Density and mean nearest-neighbour distance for a set of crystals of space group Fm-3m that contain oxygen

Listed below are the density and mean nearest-neighbour distance of 7 crystals of space group Fm-3m that contain oxygen, as calculated in UPET 0.3.1 with PET-MAD-S 1.6. It should be kept in mind that the mean atomic mass follows from the formula and is therefore not an outcome of the calculations.

```
crystal,density (g/cm³),mean atomic mass (u),mean nearest-neighbour distance (Å)
Ca2ZrTiO6,4.2,32,2.12
Sr2TiSnO6,5.7,44,2.13
KTi2BiO6,6.2,44,2.10
WMoO6,5.7,47,1.89
KZr2BiO6,6.2,53,2.24
BaTi2PbO6,7.2,54,2.14
KHf2BiO6,8.4,70,2.22
```

A tendency can be observed for the mean atomic mass to be higher in crystals whose density is higher, though not without exceptions. The tendency does not hold for KTi2BiO6 and WMoO6. The density is 6.2 g/cm³ for KTi2BiO6 and 5.7 g/cm³ for WMoO6, but the mean atomic mass of KTi2BiO6, 44 u, is lower than the 47 u of WMoO6.

Since density is the mean atomic mass divided by the volume per atom, heavier atoms can be offset by a larger volume. This is the case for WMoO6, whose volume per atom of 13.6 Å³ exceeds the 11.7 Å³ of KTi2BiO6, so that WMoO6 is the less dense crystal. The mean density is 6.9 g/cm³ for the 3 crystals that contain potassium and 5.7 g/cm³ for those that do not.